### Calculated formation energy, mean nearest-neighbour distance and density for a set of crystals of space group Cm

For 13 crystals of space group Cm, the formation energy, mean nearest-neighbour distance and density given below were computed with the unnamed plane-wave code at the PBEsol level. Unlike the other columns, the mean atomic mass is determined by the formula alone and not by the calculations.

| crystal | formation energy (eV/atom) | mean nearest-neighbour distance (Å) | density (g/cm³) | mean atomic mass (u) |
|---|---|---|---|---|
| Si5Ge2C5 | 0.548 | 1.834 | 3.071 | 29 |
| SiSn | 0.122 | 2.484 | 4.585 | 73 |
| MgZn3O4 | -1.769 | 1.967 | 5.003 | 36 |
| AlGa2In3Sb6 | -0.074 | 2.695 | 5.438 | 103 |
| Sc3AlGaInN6 | -1.181 | 2.151 | 5.594 | 36 |
| Ge2BiSbSe5 | -0.241 | 2.659 | 6.184 | 97 |
| Ta3NbO10 | -2.830 | 1.929 | 6.857 | 57 |
| Hf2Ti4C3N3 | -1.437 | 2.159 | 8.365 | 52 |
| ZrHfSnPb3O9 | -2.196 | 2.109 | 9.013 | 77 |
| Ni3Pd2Ir3Si8 | -0.665 | 2.342 | 9.221 | 74 |
| CrFe10W | 0.039 | 2.393 | 10.494 | 66 |
| Hf2CoNiPt2Si4 | -0.812 | 2.413 | 11.289 | 98 |
| Ta5VN6 | -1.294 | 2.056 | 13.227 | 87 |

The mean atomic mass generally follows the mean nearest-neighbour distance, being higher in crystals whose mean nearest-neighbour distance is larger. One departure from the trend concerns CrFe10W and Ta5VN6: the mean nearest-neighbour distance of CrFe10W is larger (2.393 Å versus 2.056 Å), yet its mean atomic mass (66 u) is lower than that of Ta5VN6 (87 u). The comparison of CrFe10W with Hf2CoNiPt2Si4 is instructive: the mean nearest-neighbour distance is practically equal (2.393 Å versus 2.413 Å), while the mean atomic mass differs clearly (66 u versus 98 u). The largest mean nearest-neighbour distance in the table, 2.695 Å, belongs to AlGa2In3Sb6, and the smallest, 1.834 Å, to Si5Ge2C5.